Below are calculated values of effective electron mass and mean nearest-neighbour distance for 11 crystals that contain selenium. The calculations used PBE+D3(BJ) in ABINIT. The mean atomic mass needs no calculation. The formula fixes it.

| crystal | electron mass (mₑ) | mean atomic mass (u) | mean nearest-neighbour distance (Å) |
|---|---|---|---|
| Ga2TeSe (P3m1) | 0.08 | 87 | 2.5128 |
| In2SeS (P-3m1) | 0.10 | 85 | 2.5976 |
| SrSe (rock salt) | 0.38 | 83 | 3.1032 |
| Ga4Te2SeS (Cm) | 0.32 | 81 | 2.4730 |
| Al2Ga2Te2SeS (P3m1) | 0.17 | 70 | 2.5143 |
| Ga4TeSeS2 (P3m1) | 0.12 | 69 | 2.4434 |
| Al3GaTe2SeS (P3m1) | 0.44 | 65 | 2.5060 |
| Se2S (C2) | 0.20 | 63 | 2.2721 |
| MgSe (rock salt) | 0.29 | 52 | 2.7130 |
| Al4Se3S (P3m1) | 0.68 | 47 | 2.4170 |
| BeSe (wurtzite) | 0.39 | 44 | 2.2107 |

Of all entries, Al4Se3S shows the largest effective electron mass (0.68 mₑ). The smallest effective electron mass belongs to Ga2TeSe (0.08 mₑ). In this table, the effective electron mass tends to be smaller where the mean atomic mass is higher. SrSe has a higher mean atomic mass than Ga4TeSeS2, at 83 u against 69 u. Yet its effective electron mass is larger, at 0.38 mₑ against 0.12 mₑ. The 3 crystals that contain aluminium have a mean effective electron mass of 0.43 mₑ. The others have a mean of 0.24 mₑ.